### Survey of crystals of space group R-3 with respect to band gaps

For 6 crystals of space group R-3, the band gaps were calculated with r2SCAN using VASP. The results are collected in the following table. Mean atomic masses are included for reference. They follow from the formula and are not outputs of the calculations.

```
crystal,band gap (eV),mean atomic mass (u)
InH3O3,3.6,24
GaH3O3,4.9,17
Si,0.0,28
S,2.2,32
Se,1.7,79
Al2O3,7.0,20
```

Crystals with a higher mean atomic mass tend to have a smaller band gap, although the relation is not strict. One departure from the trend concerns S and Si. With a mean atomic mass of 32 u, S lies above Si at 28 u, but its band gap, 2.2 eV, is larger than that of Si, 0.0 eV. Among the crystals in the table, 3 contain oxygen. Their mean band gap is 5.2 eV, while that of the rest is 1.3 eV.